## A look at elastic constant C33, volume per atom and Young's modulus in crystals of space group I-4m2

Here are 8 crystals of space group I-4m2, each with its elastic constant C33, volume per atom and Young's modulus. The numbers come from calculations with SevenNet-0, run in SevenNet.

| crystal | C33 (GPa) | volume per atom (Å³) | Young's modulus (GPa) |
|---|---|---|---|
| GaIn4Bi3As2 | 55 | 34.091 | 30.5 |
| Cd5S4O | 64 | 24.190 | 41.7 |
| In2CuPSe2 | 72 | 25.702 | 55.6 |
| LaMnCoSi2 | 102 | 16.736 | 104.9 |
| InAgAu2 | 111 | 19.002 | 12.9 |
| LaTaSi2O8 | 388 | 12.051 | 163.3 |
| ZrSiGeSnO8 | 423 | 11.690 | 208.6 |
| HfSiGeSnO8 | 435 | 11.506 | 218.6 |

Of all the crystals here, HfSiGeSnO8 has the highest elastic constant C33, at 435 GPa. GaIn4Bi3As2 has the lowest, at 55 GPa. The elastic constant C33 and the volume per atom mostly pull in opposite directions. A higher elastic constant C33 usually comes with a smaller volume per atom.

Compare In2CuPSe2 with Cd5S4O. The elastic constant C33 is 72 GPa for In2CuPSe2 and 64 GPa for Cd5S4O. The volume per atom is 25.702 Å³ for In2CuPSe2 and 24.190 Å³ for Cd5S4O. So In2CuPSe2 has the higher elastic constant C33 but the larger volume per atom. Split the table in two. The 4 crystals that contain silicon average 337 GPa in elastic constant C33, and the remaining ones average 76 GPa.